**Band gap and effective electron mass across crystals of 5 elements**

Tabulated are calculated band gap and effective electron mass (PBE+D3(BJ), CP2K 2026.2) for 13 crystals of 5 elements. The calculations use structures previously relaxed with PBEsol.

| crystal | band gap (eV) | electron mass (mₑ) |
|---|---|---|
| Ba3Al3SiGe2H3 (R3) | 0.7 | 0.245 |
| Zn2Cd2TeSe2S (P31m) | 0.9 | 0.092 |
| Zn2Cd2TeSe2S (P3) | 0.9 | 0.094 |
| ZnHgSiSe2S2 (P-4) | 1.2 | 0.184 |
| Rb2Ag2SiGeO6 (C2) | 1.5 | 0.410 |
| Zn2AlGa2InO8 (Pm) | 1.5 | 0.226 |
| Cs2Ag2SiGeO6 (C2) | 1.6 | 0.420 |
| Zn2Al2GaInO8 (C2/m) | 2.5 | 0.274 |
| CaLiSnHO4 (P2_1) | 2.8 | 0.457 |
| K3NaTeSO8 (P3m1) | 2.8 | 0.734 |
| NaZnSiHO4 (P2_12_12_1) | 3.6 | 0.442 |
| CaLiGeHO4 (P2_1) | 4.0 | 0.475 |
| CaLiSiHO4 (P2_1) | 5.0 | 0.500 |

Band gap and effective electron mass tend to increase together across the table. ZnHgSiSe2S2 and Ba3Al3SiGe2H3 run against this trend. The band gap of ZnHgSiSe2S2 is larger (1.2 eV against 0.7 eV), but its effective electron mass is smaller (0.184 mₑ against 0.245 mₑ). Crystals that contain selenium (3 in total) average 0.123 mₑ in effective electron mass, the others 0.418 mₑ. K3NaTeSO8 has the largest effective electron mass (0.734 mₑ), Zn2Cd2TeSe2S (P31m) the smallest (0.092 mₑ).